# Gap between filled and empty levels and maximum atomic spin moment across point defects in crystals that contain manganese

The table below lists the gap between filled and empty levels and maximum atomic spin moment of 9 point defects in crystals that contain manganese, all calculated with PBE in SIESTA. The crystal structures were relaxed beforehand with PBEsol, not with the method used for these values.

| crystal | crystal structure | defect | gap between filled and empty levels (eV) | max. spin moment of an atom (μB) |
|---|---|---|---|---|
| Mn2SiS4 | Pnma | Ga-doped, cell of 28 atoms | 0.000 | 4.527 |
| TiMnNi2O6 | R3 | Pb-doped, cell of 40 atoms | 0.282 | 2.458 |
| MgMn3Te4 | P-4m2 | Mn vacancy (site 1 of 2), cell of 31 atoms | 0.000 | 4.308 |
| KMnF3 | cubic perovskite | Ni-doped, cell of 40 atoms | 1.018 | 4.473 |
| MnAlInO4 | Imma | O interstitial, cell of 29 atoms | 0.656 | 4.570 |
| TiMnO3 | R-3 | In-doped, cell of 40 atoms | 0.000 | 4.315 |
| Na2MnCl4 | Pbam | Cu interstitial, cell of 29 atoms | 0.000 | 4.501 |
| Mn2In2O7 | Fd-3m | Mn-on-In antisite, cell of 44 atoms | 0.302 | 3.901 |
| RbMnSb | P4/nmm | H interstitial, −1.5% biaxial strain in the (001) plane, cell of 25 atoms | 0.383 | 4.120 |

Sorting by gap between filled and empty levels doesn't put the maximum atomic spin moment values in any recognisable order for this table.